Films that contain platinum and their calculated work function and density of states near the Fermi level

For 7 films that contain platinum, we calculated the work function and density of states near the Fermi level with optB86b-vdW, using VASP. The results are collected in the table below. Relaxation of the crystal structures had been carried out earlier, with PBE.

```
crystal	crystal structure	film	work function (eV)	DOS within 0.2 eV of the Fermi level (states/eV per atom)
PtTeSe(11-20)	P-3m1	7.8 Å	5.1	0.594
CuPt(11-20)	R-3m	8.2 Å	5.2	0.854
Cu2Pt(001)	–	11 Å, Pt at the surface	5.9	0.673
Al3Pt2(0001)	P-3m1	10.5 Å	4.2	0.184
PtIrSi2(001)	P2_1/m	6.1 Å	4.6	0.386
TiPtSi2(010)	Pmc2_1	19.9 Å	4.9	0.572
CoPtSiGe(100)	P2_1	9.6 Å	4.8	0.554
```

Among these crystals, Cu2Pt(001) has the largest work function, 5.9 eV, and Al3Pt2(0001) the smallest, 4.2 eV. In general, the work function is larger where the density of states near the Fermi level is higher, with some exceptions. An example that departs from the trend is CuPt(11-20). Its density of states near the Fermi level of 0.854 states/eV per atom lies above the 0.673 states/eV per atom of Cu2Pt(001), yet its work function is smaller: 5.2 eV against 5.9 eV.